Results for films that contain oxygen: band gap, electron affinity and ionisation energy

The table below lists the band gap, electron affinity and ionisation energy I have calculated so far for 12 films that contain oxygen, using HSE06@PBE in GPAW. Before these calculations, the structures had been relaxed with PBEsol.

```
crystal        crystal structure                     film  band gap (eV)  electron affinity (eV)  ionisation energy (eV)
MgAs2O6(100)            P4_2/mnm                    4.5 Å            4.3                   5.458                    9.73
ZnWO4(001)                  P2/c                    7.4 Å            3.9                   4.981                    8.87
WPbO4(001)                I4_1/a                   11.9 Å            4.3                   3.597                    7.87
In2O3(0001)                    –  10 Å, In at the surface            2.8                   4.915                    7.73
KIO3(010)                 P2_1/m                    6.4 Å            5.4                   2.302                    7.69
Si2SeO3(0001)                  –   7 Å, Se at the surface            3.5                   3.635                    7.16
ZrSiO4(110)                F-43m                   11.7 Å            3.0                   3.841                    6.82
AlBiO3(11-20)                R3c                   10.7 Å            3.3                   3.464                    6.76
HfO2(100)               P4_2/nmc                   16.0 Å            5.4                   1.292                    6.72
Ga3NO3(0001)              P6_3/m                    7.8 Å            2.1                   4.252                    6.32
MgZnO2(110)                    –   8 Å, Zn at the surface            3.0                   2.892                    5.87
SrSnO2(010)               P2_1/m                    4.4 Å            3.0                   2.107                    5.12
```

I see a general tendency for a larger electron affinity to go with a higher ionisation energy. I note an exception in Ga3NO3(0001) compared with KIO3(010): its electron affinity is larger (4.252 eV versus 2.302 eV), while its ionisation energy is lower (6.32 eV versus 7.69 eV). Of the crystals in the table, MgAs2O6(100) has the largest electron affinity (5.458 eV) and HfO2(100) the smallest electron affinity (1.292 eV).